# Calculated band gap and effective electron mass of crystals of space group Fm-3m

The table lists the band gap and effective electron mass of 12 crystals of space group Fm-3m, calculated with PBEsol in FLEUR. The calculations used structures that had previously been relaxed with r2SCAN. The column for mean atomic mass is derived from the formula, not from the calculations.

```
crystal    band gap (eV)  electron mass (mₑ)  mean atomic mass (u)
Cs2PtI6             0.51               0.389                135.81
HfTiPb2O6           2.39               0.788                 73.68
Ba2TaAsO6           2.30               0.630                 62.65
K3Sb                0.74               0.110                 59.76
Ba2TaAlO6           3.61               0.852                 57.86
Cs2NbSbO6           1.35               0.329                 57.65
ScTaSn2O6           1.78               0.245                 55.93
Ba2ZrTiO6           2.33               0.603                 50.97
Ca2TaAlO6           3.59               0.736                 38.41
Rb2SiF6             7.31               0.528                 34.78
Ca2ZrTiO6           2.44               0.571                 31.52
Ca2SiGeO6           2.17               0.305                 27.69
```

The largest effective electron mass in the table belongs to Ba2TaAlO6, at 0.852 mₑ, and the smallest effective electron mass to K3Sb, at 0.110 mₑ. In most cases, the crystals with the larger band gap also have the larger effective electron mass.

A departure from this pattern appears for Rb2SiF6 and HfTiPb2O6. The band gap is larger for Rb2SiF6 (7.31 eV) than for HfTiPb2O6 (2.39 eV), yet the effective electron mass is smaller for Rb2SiF6 (0.528 mₑ) than for HfTiPb2O6 (0.788 mₑ). The same kind of deviation occurs for ScTaSn2O6 and Cs2PtI6. ScTaSn2O6 shows the larger band gap of the two, 1.78 eV compared with 0.51 eV. Its effective electron mass is still smaller than that of Cs2PtI6, 0.245 mₑ compared with 0.389 mₑ.